The table lists 9 point defects in crystals that contain tungsten with their defect formation energy, maximum gap near the Fermi level and maximum shift of a host atom. Every value comes from my PBE+D3(BJ) calculations in GPAW 26.7.0.

| crystal | crystal structure | defect | defect formation energy (eV) | max. gap near the Fermi level (eV) | max. shift of a host atom (Å) |
|---|---|---|---|---|---|
| WSe2 | P6_3/mmc | Se vacancy, −4.5% biaxial strain in the (0001) plane, cell of 23 atoms | 2.398 | 0.61 | 0.09 |
| WMo3Se3S5 | P3m1 | W-on-Mo antisite (site 3 of 3), cell of 36 atoms | 0.251 | 0.59 | 0.01 |
| WMoSeS3 | P3m1 | S vacancy (site 2 of 6), cell of 35 atoms | 3.503 | 0.46 | 0.05 |
| W3MoS8 | Pmm2 | S vacancy (site 1 of 4), cell of 23 atoms | 3.492 | 0.41 | 0.05 |
| WMoSe2S2 | P-6m2 | Se vacancy, −1.5% biaxial strain in the (0001) plane, cell of 23 atoms | 2.622 | 0.37 | 0.07 |
| WMoSe4 | P-6m2 | Mo vacancy, −1.6% biaxial strain in the (0001) plane, cell of 23 atoms | 5.176 | 0.28 | 0.08 |
| WMoTeSe3 | P3m1 | Se vacancy (site 2 of 3), cell of 23 atoms | 3.490 | 0.28 | 0.09 |
| W2Mo2Se5S3 | P3m1 | S vacancy (site 3 of 3), cell of 35 atoms | 3.489 | 0.28 | 0.09 |
| WMo3TeS7 | P3m1 | H interstitial, cell of 37 atoms | 0.703 | 0.23 | 0.06 |

As far as I can tell, knowing the maximum gap near the Fermi level of a crystal in this set tells you little about its defect formation energy. I averaged the defect formation energy separately: 2.343 eV for the 6 crystals that contain sulfur, and 3.688 eV for the rest. I get the highest defect formation energy for the Mo vacancy in WMoSe4 (5.176 eV) and the lowest defect formation energy for the W-on-Mo antisite in WMo3Se3S5 (0.251 eV). I treated the defects as neutral and took the pure elements as the source and sink of exchanged atoms.